Films that contain hafnium: ionisation energy and band gap

The table we put together listed the ionisation energy and band gap of 10 films that contain hafnium, all calculated with PBE in Quantum ESPRESSO. All the crystal structures had been relaxed beforehand with PBEsol, and those were the structures the calculations used.

```json
[
  {"crystal": "HfSiO4(110)", "crystal structure": "I4_1/amd", "film": "9.3 Å", "ionisation energy (eV)": 7.9, "band gap (eV)": 4.58},
  {"crystal": "HfSiC2(11-20)", "crystal structure": "R3m", "film": "9.8 Å", "ionisation energy (eV)": 3.7, "band gap (eV)": 0.83},
  {"crystal": "ZrHfO4(100)", "crystal structure": "Pmmn", "film": "7.1 Å", "ionisation energy (eV)": 5.8, "band gap (eV)": 3.57},
  {"crystal": "HfTiO4(010)", "crystal structure": "P2_1/m", "film": "7.7 Å", "ionisation energy (eV)": 7.4, "band gap (eV)": 3.91},
  {"crystal": "HfGeO4(100)", "crystal structure": "Cmmm", "film": "13.1 Å", "ionisation energy (eV)": 7.9, "band gap (eV)": 1.31},
  {"crystal": "HfSnO4(010)", "crystal structure": "Cmmm", "film": "13.6 Å", "ionisation energy (eV)": 7.3, "band gap (eV)": 1.87},
  {"crystal": "HfO2(100)", "crystal structure": "P4_2/nmc", "film": "7.1 Å", "ionisation energy (eV)": 5.7, "band gap (eV)": 3.74},
  {"crystal": "ZrHfS4(010)", "crystal structure": "P2_1/c", "film": "12.5 Å", "ionisation energy (eV)": 6.4, "band gap (eV)": 0.99},
  {"crystal": "Hf2SeO3(100)", "crystal structure": "–", "film": "10 Å, Se at the surface", "ionisation energy (eV)": 5.6, "band gap (eV)": 0.85},
  {"crystal": "HfWO4(100)", "crystal structure": "P2_1", "film": "9.8 Å", "ionisation energy (eV)": 4.5, "band gap (eV)": 0.36}
]
```

HfTiO4(010) and HfSnO4(010) had nearly the same ionisation energy, 7.4 eV and 7.3 eV, but clearly different band gaps, 3.91 eV and 1.87 eV. When we lined up ionisation energy against band gap, the crystals with a higher ionisation energy mostly had a larger band gap too, though not in every case. An exception we marked was HfGeO4(100). Its ionisation energy of 7.9 eV was higher than the 5.7 eV of HfO2(100), but its band gap of 1.31 eV came out smaller than the 3.74 eV of HfO2(100).